# Calculated density and mean nearest-neighbour distance of crystals that contain oxygen

The table below collects the density and mean nearest-neighbour distance of 18 crystals that contain oxygen, all of which were calculated with LDA+U in the unnamed plane-wave code.

| crystal | density (g/cm³) | mean nearest-neighbour distance (Å) |
|---|---|---|
| CdO (rock salt) | 8.57 | 2.317 |
| SrCaZr2O6 (P4/mmm) | 4.96 | 2.208 |
| SrCaHf2O6 (P4/mmm) | 7.24 | 2.193 |
| KHf2BiO6 (I-42m) | 8.94 | 2.158 |
| SrCaNb2O6 (P4/mmm) | 5.44 | 2.147 |
| HfTiPb2O6 (P4/mmm) | 9.63 | 2.131 |
| Sr2SnO4 (Cmce) | 5.94 | 2.128 |
| Sr2HfTiO6 (P4/mmm) | 6.61 | 2.121 |
| SrCaTi2O6 (P4/mmm) | 4.68 | 2.078 |
| Sr2TiO4 (I4/mmm) | 5.23 | 2.075 |
| ZnSn3O4 (P-1) | 6.15 | 2.074 |
| KTi2BiO6 (I-42m) | 6.40 | 2.060 |
| HfTiPb2O6 (P4mm) | 9.49 | 2.055 |
| ZrTiPb2O6 (P4mm) | 8.27 | 2.055 |
| ZrTiO4 (P-4m2) | 5.57 | 1.984 |
| Sc2TaVO8 (I-4) | 6.10 | 1.858 |
| Cu2O (Pn-3m) | 6.34 | 1.826 |
| ZrSiN2O (P2_1) | 3.54 | 1.734 |

In this table, the density and the mean nearest-neighbour distance do not appear to be related in any clear way. Within this set, CdO has the largest mean nearest-neighbour distance, at 2.317 Å, whereas ZrSiN2O has the smallest mean nearest-neighbour distance, at 1.734 Å. The series SrCaTi2O6 2.078 Å, SrCaZr2O6 2.208 Å, SrCaHf2O6 2.193 Å replaces one element by its heavier counterparts in the same group, but the mean nearest-neighbour distance does not change monotonically along it.